## A table of electron affinity and band gap for films with (100) faces that contain oxygen

Here we have calculated the electron affinity and band gap for 7 films with (100) faces that contain oxygen, using PW91 as the method and VASP as the program, and collected the results in a table. Before these calculations, the crystal structures had already been relaxed with a different method, PBE.

```
crystal         crystal structure    film  electron affinity (eV)  band gap (eV)
HfO2(100)                  Pca2_1   5.3 Å                     3.2            4.1
LaAlO3(100)                I4/mcm  10.8 Å                     2.4            3.8
LaTi2TaO8(100)              I-4m2   7.1 Å                     3.8            3.1
CdSO4(100)                 Pmn2_1   9.9 Å                     4.9            2.8
SiGeO4(100)                  Cmmm   9.2 Å                     5.5            2.3
Ga2O3(100)                   C2/m  12.1 Å                     5.1            2.0
In3Cu5O4(100)                  P2   4.5 Å                     3.9            0.5
```

- The electron affinity and the band gap generally move in opposite directions here: where the electron affinity is larger, the band gap is usually smaller.
- Not every pair follows the trend, however. SiGeO4(100) has a larger electron affinity than In3Cu5O4(100), with 5.5 eV compared with 3.9 eV, but its band gap of 2.3 eV is larger than the 0.5 eV of In3Cu5O4(100).
- Of all the crystals listed, SiGeO4(100) has the largest electron affinity (5.5 eV) and LaAlO3(100) the smallest (2.4 eV).